### Point defects in crystals that contain zirconium, calculated density of states near the Fermi level, change in volume per atom and distance to the site's neighbours

Values of density of states near the Fermi level, change in volume per atom and distance to the site's neighbours for 14 point defects in crystals that contain zirconium follow. They were calculated with r2SCAN in VASP 6.6.1.

```json
[
  {"crystal": "ZrHf2Al", "crystal structure": "Pmm2", "defect": "Sc-doped, cell of 32 atoms", "DOS within 0.4 eV of the Fermi level (states/eV per atom)": 0.881, "change in volume (%)": 0.237, "mean distance to neighbours (Å)": 3.116},
  {"crystal": "ZrRuP", "crystal structure": "P-62m", "defect": "11.1% As", "DOS within 0.4 eV of the Fermi level (states/eV per atom)": 0.480, "change in volume (%)": 0.897, "mean distance to neighbours (Å)": 2.697},
  {"crystal": "Zr2Ti3N5", "crystal structure": "R-3m", "defect": "Sn-doped, cell of 40 atoms", "DOS within 0.4 eV of the Fermi level (states/eV per atom)": 0.401, "change in volume (%)": 1.703, "mean distance to neighbours (Å)": 2.181},
  {"crystal": "Zr3HfN4", "crystal structure": "Imm2", "defect": "25% Cl", "DOS within 0.4 eV of the Fermi level (states/eV per atom)": 0.370, "change in volume (%)": 12.837, "mean distance to neighbours (Å)": 2.557},
  {"crystal": "Zr3N2", "crystal structure": "R-3c", "defect": "16.7% Pb", "DOS within 0.4 eV of the Fermi level (states/eV per atom)": 0.337, "change in volume (%)": 6.528, "mean distance to neighbours (Å)": 2.762},
  {"crystal": "ZrHf4N5", "crystal structure": "Immm", "defect": "20% O", "DOS within 0.4 eV of the Fermi level (states/eV per atom)": 0.336, "change in volume (%)": -0.083, "mean distance to neighbours (Å)": 2.290},
  {"crystal": "ZrHfN2", "crystal structure": "P-3m1", "defect": "V-doped, cell of 32 atoms", "DOS within 0.4 eV of the Fermi level (states/eV per atom)": 0.294, "change in volume (%)": -1.349, "mean distance to neighbours (Å)": 2.231},
  {"crystal": "ZrTa7C8", "crystal structure": "P2/m", "defect": "12.5% N", "DOS within 0.4 eV of the Fermi level (states/eV per atom)": 0.287, "change in volume (%)": -0.493, "mean distance to neighbours (Å)": 2.290},
  {"crystal": "Zr3Hf5N8", "crystal structure": "P2/m", "defect": "12.5% C", "DOS within 0.4 eV of the Fermi level (states/eV per atom)": 0.265, "change in volume (%)": 1.090, "mean distance to neighbours (Å)": 2.264},
  {"crystal": "ZrGa3", "crystal structure": "I4/mmm", "defect": "Ta-doped, cell of 36 atoms", "DOS within 0.4 eV of the Fermi level (states/eV per atom)": 0.254, "change in volume (%)": -1.153, "mean distance to neighbours (Å)": 2.876},
  {"crystal": "Zr3HfCN3", "crystal structure": "P3m1", "defect": "P-doped, cell of 32 atoms", "DOS within 0.4 eV of the Fermi level (states/eV per atom)": 0.254, "change in volume (%)": 2.621, "mean distance to neighbours (Å)": 2.449},
  {"crystal": "ZrHfCN", "crystal structure": "R3m", "defect": "B-doped, cell of 28 atoms", "DOS within 0.4 eV of the Fermi level (states/eV per atom)": 0.225, "change in volume (%)": 0.844, "mean distance to neighbours (Å)": 2.322},
  {"crystal": "Zr3NbC4", "crystal structure": "R-3m", "defect": "Sn-doped, cell of 32 atoms", "DOS within 0.4 eV of the Fermi level (states/eV per atom)": 0.203, "change in volume (%)": 1.160, "mean distance to neighbours (Å)": 2.341},
  {"crystal": "ZrB2", "crystal structure": "P6/mmm", "defect": "O-doped, cell of 24 atoms", "DOS within 0.4 eV of the Fermi level (states/eV per atom)": 0.163, "change in volume (%)": 1.878, "mean distance to neighbours (Å)": 2.036}
]
```

At 12.837 %, the change in volume per atom of Zr3HfN4 with 25% Cl is the largest change in volume per atom in the table. At −1.349 %, that of V-doped ZrHfN2 is the smallest change in volume per atom. The distance to the site's neighbours does not follow the change in volume per atom in any clear way here.